In this exercise we work with 7 crystals that contain hafnium, whose elastic constant C44, density, elastic constant C11 and bulk modulus were computed at the PBEsol level in VASP 6.6.1.

```
crystal,structure,C44 (GPa),density (g/cm³),C11 (GPa),bulk modulus (GPa)
Rb4HfSe4,P-43m,5.8,4.21,30,15.7
HfAu2,I4/mmm,71.0,17.74,192,178.7
HfGeO4,I-4m2,44.8,7.13,330,187.7
HfVFe2,Heusler,46.2,10.80,314,201.7
HfPt2,I4/mmm,77.0,18.76,246,218.3
ZrHfTiSiO8,I-4,24.3,6.47,388,233.3
HfTi2CN2,I4/mmm,178.0,8.40,503,276.1
```

Reading down the column, HfPt2 has the highest density, 18.76 g/cm³, and Rb4HfSe4 the lowest, 4.21 g/cm³. Elastic constant C44 and density tend to move together here, a higher elastic constant C44 mostly coming with a higher density. Against the tendency, HfTi2CN2 combines a higher elastic constant C44 than HfAu2 (178.0 GPa against 71.0 GPa) with a density that is lower (8.40 g/cm³ against 17.74 g/cm³).